Calculated volume per atom, density and formation energy of crystals of three elements

Unnamed-code calculations with r2SCAN gave the volume per atom, density and formation energy of the 10 crystals of three elements tabulated below.

```
crystal    structure  volume per atom (Å³)  density (g/cm³)  formation energy (eV/atom)
ZnHg5Te6        I222                30.851            8.226                     -0.1726
LiMg14Zr        Amm2                22.345            2.036                      0.0314
TbYZn4        P6/mmm                19.847            7.103                     -0.3918
Au3Pd3Sn2       R-3m                17.651           13.495                     -0.2377
TaSiGe          F222                15.394           10.128                     -0.2635
Pd3PtSi4          Pm                14.852            8.758                     -0.5642
NiPdGe2       Pmc2_1                14.704            8.763                     -0.3315
CoRuSi4         Pmmn                13.609            5.538                     -0.3695
GaNi2As       Pmn2_1                13.382            8.129                     -0.3332
ZrHfO4          P2_1                11.665            7.917                     -3.7742
```

The largest volume per atom belongs to ZnHg5Te6 (30.851 Å³), the smallest volume per atom to ZrHfO4 (11.665 Å³). A higher formation energy tends to go with a larger volume per atom. NiPdGe2 is an exception: its formation energy is higher than that of TbYZn4 (-0.3315 eV/atom against -0.3918 eV/atom), yet its volume per atom is smaller (14.704 Å³ against 19.847 Å³).